For 11 crystals with the zinc-blende structure, the density and melting point given below were obtained from r2SCAN calculations performed with VASP. A machine-learned potential gave a first melting point, which was then corrected to r2SCAN.

```
crystal  density (g/cm³)  melting point (K)
GaBi                7.22                603
HgS                 7.38                788
InSb                5.57                948
GaSb                5.51               1082
AlSb                4.18               1394
MgTe                3.74               1486
CdS                 4.71               1515
MgSe                3.27               1579
ZnSe                5.27               1604
BeTe                5.00               1667
BP                  2.98               2501
```

- The highest density in the table is that of HgS, at 7.38 g/cm³, whereas BP, at 2.98 g/cm³, has the lowest.
- As a rule, though not without exceptions, crystals whose density is higher have a lower melting point.
- One departure from the trend involves ZnSe and AlSb: ZnSe has the higher density of the two (5.27 g/cm³ versus 4.18 g/cm³) but the higher melting point (1604 K versus 1394 K).
- Replacing one element by the next member of its group raises the density each time: AlSb 4.18 g/cm³, GaSb 5.51 g/cm³, InSb 5.57 g/cm³.